The table below lists the work function and mean nearest-neighbour distance of 9 films that contain aluminium, all calculated with PBEsol in VASP.

```
crystal          crystal structure                     film  work function (eV)  mean nearest-neighbour distance (Å)
Sc4AlInN6(010)                C2/m                    4.7 Å               3.305                               2.1248
Sc4AlN5(100)                  C2/m                    4.5 Å               3.537                               1.9613
Al2In3(100)                      –   8 Å, Al at the surface               4.125                               2.8709
AlCu(11-20)                      –  10 Å, Al at the surface               4.127                               2.4813
Ti2Al3Ir(010)                    –  12 Å, Ir at the surface               4.214                               2.6667
Al2GaNi2(11-20)               P3m1                    8.0 Å               4.781                               2.3898
AlPt(110)                CsCl type                    8.7 Å               4.805                               2.5726
Al2CuIr(110)                     –   8 Å, Al at the surface               4.851                               2.5282
Sc2AlIn2N5(100)               C2/m                    4.6 Å               4.969                               2.0769
```

Sorting the crystals by mean nearest-neighbour distance gives no clear ordering of the work function. The mean work function is 3.937 eV among the 3 crystals that contain scandium and 4.484 eV among those that do not.